### Crystals that contain selenium and their effective hole mass, effective electron mass and formation energy

Calculated values of effective hole mass, effective electron mass and formation energy are reported here for 10 crystals that contain selenium. They were obtained with the unnamed plane-wave code at the PBEsol level.

```
crystal              hole mass (mₑ)  electron mass (mₑ)  formation energy (eV/atom)
K4Se5S (Cm)                    1.64               0.457                       -0.79
Mg6SeS5 (P-62m)                0.54               0.410                       -1.43
Sr3SeS2 (P-3m1)                0.51               0.391                       -2.16
NaLiAl2Se4 (C222_1)            0.86               0.252                       -0.99
MgCu2SiSe2S2 (Fmm2)            0.46               0.183                       -0.63
AlGaCdSe4 (I-4)                0.31               0.153                       -0.68
ZnCd3SeS3 (Imm2)               0.29               0.107                       -0.65
Zn2TeSe (R3m)                  0.18               0.082                       -0.51
BeAg2SnSe4 (I-4)               0.18               0.064                       -0.34
Cd4TeSe2S (Pm)                 0.16               0.061                       -0.52
```

On the whole, the effective electron mass tends to be smaller where the formation energy is higher. The trend does not hold for K4Se5S and Sr3SeS2. The formation energy is higher for K4Se5S (-0.79 eV/atom) than for Sr3SeS2 (-2.16 eV/atom), but the effective electron mass of K4Se5S, 0.457 mₑ, is larger than the 0.391 mₑ of Sr3SeS2. The values of formation energy span the interval between -2.16 eV/atom, for Sr3SeS2, and -0.34 eV/atom, for BeAg2SnSe4.